For 11 crystals that contain chromium, the net spin moment per atom and band gap on the k-point mesh were calculated with r2SCAN, using VASP 6.6.1. The values are collected below. The crystal structures were relaxed beforehand with PBE+U, a different method from the one used for these values. Gaps under 0.1 eV are given as zero. The mean atomic mass is not a calculated result. It follows directly from the formula.

```
crystal	net moment per atom (μB)	mean atomic mass (u)	gap on the k-point mesh (eV)
Na2Li6CrO6 (P6_3cm)	0.133	15.7	2.0
Li2CrFeF7 (Imm2)	0.091	23.2	0.5
Na6CrCuF12 (R-3)	0.250	24.1	0.2
CrNiSiO5 (C2/c)	0.500	27.3	0.0
Sc2Cr2O7 (I4_1/amd)	0.000	27.8	0.0
VCrO3F (Cmcm)	0.667	28.3	0.0
V2CrO3F3 (P2_1)	0.778	28.8	0.2
Cr8AgO13 (R-3)	1.045	33.3	0.0
Cr8Cd3NiO16 (Cm)	0.071	38.1	0.0
SrLaCrO4 (P2_12_12_1)	0.000	48.9	1.7
RbCrTl2F6 (Fm-3m)	0.300	66.0	2.8
```

The net spin moments per atom do not follow the band gaps on the k-point mesh in any clear way in these data.